### Computed band gap and volume per atom for crystals of three elements

We calculated the band gap and volume per atom of 7 crystals of three elements with rev-vdW-DF2+U in VASP, and the results are listed below.

```
crystal         structure  band gap (eV)  volume per atom (Å³)
Cr2CoO4            spinel          2.468                  10.6
GeSnO3   cubic perovskite          1.735                  13.2
ZnGeP2              I-42d          1.170                  20.2
ZnPbP2              I-42d          0.000                  24.2
CoPtO2               R-3m          0.000                  10.3
V2CoO4             spinel          0.000                  10.9
ZnCdO2             P4/mmm          0.000                  11.6
```

For these crystals, the volume per atom and the band gap appear to vary independently of each other. The volume per atom ranges from 10.3 Å³ for CoPtO2 up to 24.2 Å³ for ZnPbP2.